### Table of minimum direct gaps for crystals that contain nitrogen

Listed below are 10 crystals that contain nitrogen with their minimum direct gaps, as obtained from vdW-DF-C09 calculations in SIESTA 5.4.2. Lattice parameters and atomic positions come from an earlier relaxation with r2SCAN. Mean atomic mass: obtained from the formula, not computed.

| crystal | structure | mean atomic mass (u) | minimum direct gap (eV) |
|---|---|---|---|
| AlB5N6 | P3m1 | 13.76 | 4.749 |
| GaN | wurtzite | 41.87 | 1.894 |
| Zn4Si3GeN8 | P-4 | 33.15 | 3.149 |
| Al2GaP2N | Imm2 | 33.27 | 0.836 |
| ScAlBN3 | P3m1 | 20.79 | 2.676 |
| YAlBN3 | P3m1 | 28.12 | 2.093 |
| Al5GaN6 | P3m1 | 24.06 | 3.599 |
| Al5InN6 | P3m1 | 27.81 | 1.571 |
| AlGaBN3 | P3m1 | 24.92 | 3.465 |
| Al3InN4 | Cm | 31.47 | 2.393 |

A larger minimum direct gap mostly goes with a lower mean atomic mass in this set. An exception is Zn4Si3GeN8: its minimum direct gap is larger than that of Al5InN6 (3.149 eV against 1.571 eV), but its mean atomic mass is higher (33.15 u against 27.81 u). Mean minimum direct gap: 3.246 eV for the 4 crystals that contain boron, 2.240 eV for the rest.